### Crystals that contain copper: calculated elastic constant C44 and formation energy

This table gives the elastic constant C44 and formation energy for 15 crystals that contain copper. The values come from calculations with PET-OMat-S, done in UPET.

| crystal | C44 (GPa) | formation energy (eV/atom) |
|---|---|---|
| In2Cu3Ag (P3m1) | 22.50 | 0.1877 |
| In2Ni3Cu3 (R-3m) | 22.81 | -0.0038 |
| Fe6CuSn4 (R-3m) | 11.08 | 0.1494 |
| Al6CuRu (P-6m2) | 32.64 | -0.2575 |
| Ni6Cu2PdSn3 (P-3m1) | 24.53 | -0.1689 |
| LaCoCuGe2 (I-4m2) | 61.23 | -0.5205 |
| Al6CuPt (P4/mmm) | 7.36 | -0.2875 |
| MgCuAsBr (P4/mmm) | 20.82 | -0.2857 |
| AlNi2Cu (P3m1) | 35.02 | -0.3415 |
| Ni2CuSn (Heusler) | 86.07 | -0.1370 |
| Li3Cu (Cu3Au type) | 14.46 | 0.0111 |
| Zn4CuRe3 (Im-3m) | 130.81 | 0.4490 |
| Al4GaCu5 (P4/mmm) | 55.49 | -0.1254 |
| TiCoCu2 (P4mm) | 67.77 | -0.1172 |
| CuCl (wurtzite) | 10.06 | -0.5208 |

At the top of the range in elastic constant C44 stands Zn4CuRe3, with 130.81 GPa. At the bottom stands Al6CuPt, with 7.36 GPa. Knowing the elastic constant C44 of a crystal here says little about its formation energy.